The table lists the density and volume per atom of 16 crystals of three elements, calculated with SevenNet-0 in SevenNet 0.13.0. The formula alone fixes the mean atomic mass, so this column does not depend on the calculations.

```
crystal   structure  mean atomic mass (u)  density (g/cm³)  volume per atom (Å³)
Ga2AuPb2       Aea2                 150.2             9.99                  25.0
Cd4Te3Se        R3m                 113.9             5.44                  34.8
ZnCdTe2       P-4m2                 108.2             5.48                  32.8
Nb6AlSb        Pm-3                  88.3             8.03                  18.3
Cd2SeS       Pmn2_1                  84.0             4.97                  28.0
Ta2NbN3        Amm2                  82.8            12.49                  11.0
Sr2Br2O        Cmmm                  70.2             4.23                  27.5
SrHfO3     P6_3/mmc                  62.8             7.05                  14.8
AlCuSe2       I-42d                  62.1             4.64                  22.2
HfSnO4         Pmmm                  60.2             7.91                  12.6
LaFeO3         R-3c                  48.6             6.44                  12.5
HfTiO4         Pmmm                  48.4             6.85                  11.7
Zr3SiO8        Pmmm                  35.8             5.66                  10.5
FeNiB2       Pmn2_1                  34.0             7.04                   8.0
SiGe3O8       P-4m2                  31.2             2.57                  20.1
Ti7C2N5        C2/m                  30.7             5.23                   9.7
```

Of all entries, Cd4Te3Se has the largest volume per atom, at 34.8 Å³, and FeNiB2 the smallest volume per atom, at 8.0 Å³. Crystals with a higher mean atomic mass mostly have a larger volume per atom as well. The tendency does not hold for Ta2NbN3 and SiGe3O8. Although Ta2NbN3 has a higher mean atomic mass (82.8 u against 31.2 u), its volume per atom is smaller than that of SiGe3O8 (11.0 Å³ against 20.1 Å³). If we average over the 3 crystals that contain cadmium, we obtain a volume per atom of 31.9 Å³. The remaining crystals give 15.7 Å³. Compare Cd2SeS and Ta2NbN3: the mean atomic mass is 84.0 u and 82.8 u, nearly equal, while the volume per atom is 28.0 Å³ and 11.0 Å³.